Volume per atom and bulk modulus across a set of crystals of space group C2 that contain nitrogen

This update covers 8 crystals of space group C2 that contain nitrogen, with the volume per atom and bulk modulus of each calculated with PBEsol in VASP 6.6.1.

| crystal | volume per atom (Å³) | bulk modulus (GPa) |
|---|---|---|
| Si3Ge2SnN8 | 11.0 | 211.3 |
| HfSi3Ge2N8 | 10.9 | 185.5 |
| TaNb3N4 | 10.6 | 345.1 |
| BaSrC4S4N4 | 19.8 | 21.8 |
| Si3Ge3N8 | 10.4 | 228.7 |
| YAl2Ga2InN6 | 12.6 | 165.2 |
| Ta3NbN4 | 10.7 | 357.1 |
| ZrSi3Ge2N8 | 11.0 | 186.8 |

Where the bulk modulus is higher, the volume per atom is usually smaller. A case that breaks the pattern is Ta3NbN4 next to Si3Ge3N8. Its bulk modulus is higher, 357.1 GPa compared with 228.7 GPa, and still its volume per atom is larger, 10.7 Å³ compared with 10.4 Å³. The bulk modulus is highest for Ta3NbN4 and lowest for BaSrC4S4N4, with values of 357.1 GPa and 21.8 GPa.